Tabulated effective electron mass and minimum direct gap for sheets that contain selenium

The table below lists the effective electron mass and minimum direct gap of 12 sheets that contain selenium. All values were calculated with PBE+D3(BJ) using the unnamed code.

```
crystal,form,electron mass (mₑ),minimum direct gap (eV)
ZnCd3Se4,5 layers,0.14,0.93
GaInTeSe,3 layers,0.15,0.73
In6Se5S,2 layers,0.16,1.14
GaIn3Se3S,2 layers,0.16,1.20
Ga3In3TeSe5,single layer,0.18,1.78
InSe,single layer,0.18,1.70
Ga2SeS,4 layers,0.19,1.33
SiSeS,single layer,0.25,1.43
InBiSe3,3 layers,0.34,0.89
GeSnSe3S,single layer,0.37,0.50
WMoSe4,2 layers,0.67,1.32
Nb2SeS3Br4,2 layers,1.05,1.25
```

For these crystals, knowledge of the effective electron mass gives no clear indication of the minimum direct gap. Averaged over the 6 crystals that contain indium, the effective electron mass amounts to 0.20 mₑ. For the rest of the table the corresponding mean is 0.45 mₑ. The effective electron mass ranges from 0.14 mₑ for ZnCd3Se4 to 1.05 mₑ for Nb2SeS3Br4.